For 13 films that contain copper, the table gives the density of states near the Fermi level and work function as calculated in VASP 6.6.1 at the LDA level. Before the calculations, each structure was relaxed using PBE.

| crystal | crystal structure | film | DOS within 0.2 eV of the Fermi level (states/eV per atom) | work function (eV) |
|---|---|---|---|---|
| CaCu2Si2(100) | I4/mmm | 4.1 Å | 0.595 | 4.00 |
| TiAl4Cu(100) | P4/nmm | 4.0 Å | 0.784 | 4.02 |
| TaCu(11-20) | R-3m | 9.8 Å | 0.795 | 4.08 |
| Al3Cu(11-20) | R-3m | 8.5 Å | 0.334 | 4.17 |
| CoCuSi2(010) | – | 12 Å, Cu at the surface | 0.506 | 4.28 |
| Al4CuRu(100) | I422 | 12.0 Å | 0.515 | 4.33 |
| Co2CuPdSi4(010) | – | 12 Å, Pd at the surface | 0.422 | 4.58 |
| AlCu(11-20) | R-3m | 4.2 Å | 0.591 | 4.72 |
| Al2NiCu(110) | P4/mmm | 6.2 Å | 0.422 | 4.95 |
| Cu2Sb(100) | – | 8 Å, Cu at the surface | 0.389 | 4.97 |
| Ni2CuPt(100) | – | 9 Å, Cu at the surface | 1.533 | 5.22 |
| CuSe(10-10) | NiAs type | 6.7 Å | 0.641 | 5.62 |
| CuO(101) | P4_2/mmc | 5.1 Å | 0.723 | 6.05 |

The density of states near the Fermi level ranges from 0.334 states/eV per atom for Al3Cu(11-20) to 1.533 states/eV per atom for Ni2CuPt(100). No clear trend links the density of states near the Fermi level to the work function across these crystals.